The table below covers 8 crystals of space group Pmmm that contain oxygen. For each one it gives the mean nearest-neighbour distance and Young's modulus as I computed them with r2SCAN in VASP. Whether all of these crystals can be made is not something these calculations show. Some of them exist only on paper.

```
crystal     mean nearest-neighbour distance (Å)  Young's modulus (GPa)
NiCuO2                                     1.88                    108
Hf2SiSnO8                                  1.95                    284
GeSnO4                                     1.95                    292
SiGeSn2O8                                  1.90                    303
HfSiGeSnO8                                 1.92                    304
SnSiO4                                     1.87                    321
TiSi3O8                                    1.79                    450
Si3GeO8                                    1.78                    497
```

Crystals with a higher Young's modulus mostly have a smaller mean nearest-neighbour distance, though not in every case. One case that doesn't fit is GeSnO4 compared with NiCuO2. The Young's modulus of GeSnO4 is 292 GPa and that of NiCuO2 is 108 GPa, but the mean nearest-neighbour distance of GeSnO4 (1.95 Å) is larger than the 1.88 Å of NiCuO2.